Comparing crystals of three elements by minimum optical phonon frequency, shear modulus, Debye temperature and bulk modulus

For 18 crystals of three elements we calculated the minimum optical phonon frequency, shear modulus, Debye temperature and bulk modulus with PET-OMat-S in UPET, and the results are in the table below.

| crystal | structure | min. optical phonon at Γ (cm⁻¹) | shear modulus (GPa) | elastic Debye temperature (K) | bulk modulus (GPa) |
|---|---|---|---|---|---|
| BeSnSe2 | R-3m | -123.13 | 14.4 | 194.8 | 62 |
| Mg3Ag2Te4 | P-43m | 12.97 | 7.4 | 134.4 | 38 |
| LiAuI2 | R3m | 17.39 | 6.2 | 109.4 | 21 |
| GaIn2Sb3 | I-4m2 | 35.87 | 19.4 | 194.2 | 37 |
| MgHgSe2 | P3m1 | 36.61 | 15.0 | 179.9 | 43 |
| VRuSi | P-62m | 47.44 | 81.4 | 466.1 | 205 |
| Si7Ge8C | Cm | 62.37 | 52.3 | 435.1 | 77 |
| CaZrAl8 | C2/m | 63.20 | 31.1 | 399.7 | 65 |
| Ca2PBr | R-3m | 65.44 | 20.7 | 293.1 | 34 |
| HfMnGa2 | Cmmm | 69.30 | 38.3 | 264.3 | 93 |
| TiAl6Ni | C2/m | 73.51 | 49.3 | 491.2 | 104 |
| NbSi4C5 | R3m | 79.46 | 97.7 | 740.3 | 197 |
| TaVNi4 | Pmmn | 93.65 | 66.0 | 364.3 | 203 |
| CoNiRu2 | R-3m | 95.88 | 126.6 | 492.1 | 224 |
| Ni2AsP | P-6m2 | 121.99 | 48.3 | 372.7 | 150 |
| Zr2HfN3 | Immm | 123.69 | 131.0 | 543.2 | 241 |
| Al2CS | P3m1 | 150.78 | 58.4 | 625.2 | 90 |
| CaCo2O6 | P-31m | 170.60 | 41.2 | 469.6 | 100 |

Of all crystals in the table, NbSi4C5 has the highest Debye temperature (740.3 K) and LiAuI2 the lowest Debye temperature (109.4 K). There is a rough trend that the Debye temperature is higher where the shear modulus is higher. TaVNi4 and CaCo2O6 do not follow this. The shear modulus of TaVNi4 is higher (66.0 GPa versus 41.2 GPa), but its Debye temperature of 364.3 K is lower than the 469.6 K of CaCo2O6. The mean Debye temperature is 600.2 K for the 3 crystals that contain carbon and 331.3 K for all other crystals in the table. If you see a negative frequency in the phonon table, that is an imaginary mode, and it means the structure is not stable in the form given here.